Debye temperature, lattice thermal conductivity at 300 K, density and bulk modulus of crystals that contain tellurium

For 6 crystals that contain tellurium, this entry gives Debye temperature, lattice thermal conductivity at 300 K, density and bulk modulus as obtained from PET-OMAD-S calculations in UPET.

| crystal | elastic Debye temperature (K) | lattice thermal conductivity at 300 K (W/(m K)) | density (g/cm³) | bulk modulus (GPa) |
|---|---|---|---|---|
| KLiTe (P4/nmm) | 206 | 1.88 | 3.312 | 19.5 |
| Zn2TeS (R3m) | 258 | 9.78 | 5.133 | 58.1 |
| Cd2TeS (P-4m2) | 177 | 4.47 | 5.466 | 48.2 |
| BeCdTeSe (Pmm2) | 239 | 9.45 | 5.499 | 55.1 |
| Cu3SbTe4 (I-42m) | 184 | 3.07 | 6.242 | 54.9 |
| CdHgTeSe (Pmm2) | 145 | 0.81 | 6.871 | 44.8 |

Crystals with a higher bulk modulus tend to have a higher lattice thermal conductivity at 300 K as well. Compared with Cd2TeS, Cu3SbTe4 has a higher bulk modulus, 54.9 GPa against 48.2 GPa. Even so, its lattice thermal conductivity at 300 K of 3.07 W/(m K) is lower than that of Cd2TeS, 4.47 W/(m K). Close in bulk modulus at 55.1 GPa and 54.9 GPa, BeCdTeSe and Cu3SbTe4 stand well apart in lattice thermal conductivity at 300 K, at 9.45 W/(m K) and 3.07 W/(m K). In this set the bulk modulus is highest for Zn2TeS (58.1 GPa) and lowest for KLiTe (19.5 GPa).